**Point defects in crystals that contain lead: outward shift of the neighbours, gap between filled and empty levels and defect formation energy**

The calculations used PBEsol in Quantum ESPRESSO and cover 20 point defects in crystals that contain lead. For each, the table gives the outward shift of the neighbours, gap between filled and empty levels and defect formation energy.

| crystal | crystal structure | defect | mean outward shift of neighbours (Å) | gap between filled and empty levels (eV) | defect formation energy (eV) |
|---|---|---|---|---|---|
| Pb2SeS | Pmmm | Se vacancy, +0.75% biaxial strain in the (100) plane, cell of 31 atoms | -0.098 | 0.0 | 2.07 |
| SnPbO3 | cubic perovskite | Sn vacancy, cell of 39 atoms | 0.032 | 0.0 | 9.83 |
| GePbC2 | P-4m2 | Pb vacancy, cell of 31 atoms | -0.021 | 0.0 | 4.19 |
| SnPbTeS | R3m | Pb-on-Te antisite, cell of 28 atoms | -0.061 | 0.0 | 1.72 |
| Sc2SnPbO6 | R3 | Sc vacancy (site 1 of 2), cell of 29 atoms | 0.249 | 0.0 | 9.74 |
| SnPbSeS | Pmm2 | Pb-on-Sn antisite, cell of 32 atoms | 0.036 | 0.0 | -0.22 |
| PbTe | rock salt | Te-on-Pb antisite, cell of 32 atoms | -0.005 | 0.0 | 0.85 |
| ZrTiPb2O6 | P4mm | O vacancy (next to 1 Ti), cell of 29 atoms | 0.223 | 0.0 | 5.08 |
| Au2Pb | cubic Laves | Au vacancy, cell of 23 atoms | -0.074 | 0.0 | 0.65 |
| Pb6SeS5 | P2/m | Se-on-S antisite (site 3 of 3), cell of 24 atoms | 0.052 | 0.1 | 0.06 |
| Pb5TeS4 | I4/m | Te-on-S antisite, cell of 30 atoms | 0.151 | 0.2 | 0.53 |
| ZnPbO2 | P4/nmm | O vacancy (next to 4 Pb), cell of 31 atoms | -0.088 | 0.2 | 3.53 |
| Pb4TeSe2S | C2/m | Te-on-S antisite, cell of 32 atoms | 0.157 | 0.3 | 0.44 |
| MgPbTeSe | R3m | Te vacancy, cell of 27 atoms | -0.089 | 0.4 | 1.77 |
| HfTiPb2O6 | P4mm | O vacancy (next to 1 Hf and 1 Ti), cell of 29 atoms | 0.082 | 0.7 | 5.04 |
| HgPbS2 | R3m | Hg-on-Pb antisite, cell of 28 atoms | 0.091 | 0.8 | 0.78 |
| Sr2PbO4 | Pbam | O vacancy (next to 1 Pb), cell of 27 atoms | -0.167 | 0.8 | 2.97 |
| ScTaPb2O6 | Amm2 | O vacancy (next to 2 Sc), cell of 29 atoms | 0.086 | 0.9 | 4.84 |
| Cs2PbO3 | Cmcm | O vacancy (3-fold site), cell of 35 atoms | -0.223 | 1.4 | 1.23 |
| CaTi2PbO6 | P4mm | Pb-on-Ca antisite, cell of 40 atoms | 0.008 | 1.9 | 4.04 |

The outward shift of the neighbours is largest for the Sc vacancy in Sc2SnPbO6 and smallest for the O vacancy in Cs2PbO3. No consistent trend connects the outward shift of the neighbours with the gap between filled and empty levels in this table. Each defect is neutral. The reported energies correspond to exchange of atoms with the pure elements.